## Point defects in crystals that contain sulfur and their calculated maximum atomic spin moment and gap between filled and empty levels

For 16 point defects in crystals that contain sulfur, the maximum atomic spin moment and gap between filled and empty levels listed here were obtained from calculations with r2SCAN+rVV10, carried out in VASP. These calculations start from structures that had been relaxed with r2SCAN.

| crystal | crystal structure | defect | max. spin moment of an atom (μB) | gap between filled and empty levels (eV) |
|---|---|---|---|---|
| CuCSN | R3m | 25% Co | 1.8 | 1.500 |
| SiS2 | I-42d | Li-doped, cell of 24 atoms | 0.3 | 1.031 |
| Sn2SeS3 | Imm2 | N-doped, cell of 24 atoms | 0.6 | 0.888 |
| Ga2TeS2 | I4_1md | 25% As | 0.4 | 0.842 |
| Mg2CdSe2S | Cmc2_1 | 8.33% As | 0.3 | 0.684 |
| TiSn3S8 | R-3m | P-doped, cell of 24 atoms | 0.3 | 0.567 |
| Sb2S3 | – | Sb vacancy (3-fold site), sheet, cell of 29 atoms | 0.2 | 0.510 |
| Mg2SeS | R3m | Mg vacancy (next to 1 S and 3 Se), cell of 31 atoms | 0.4 | 0.427 |
| Mg7SeS6 | Imm2 | 8.33% Sb | 0.3 | 0.292 |
| RuGeS | Pmn2_1 | 12.5% Mn | 3.1 | 0.271 |
| Zn2Pb6Se5S3 | Pm | Pb-on-S antisite (next to 3 Pb), cell of 32 atoms | 0.6 | 0.000 |
| AlPS4 | I-4 | 20% Ge | 0.1 | 0.000 |
| ZnS | zinc blende | In-doped, cell of 32 atoms | 0.2 | 0.000 |
| MgS | P6_3mc | As-doped, cell of 48 atoms | 0.3 | 0.000 |
| Cr2CdS4 | spinel | Sb-doped, cell of 28 atoms | 3.2 | 0.000 |
| K2MnS2 | Ibam | 25% As | 4.2 | 0.000 |

The maximum atomic spin moment and the gap between filled and empty levels do not appear to be related in any systematic way here.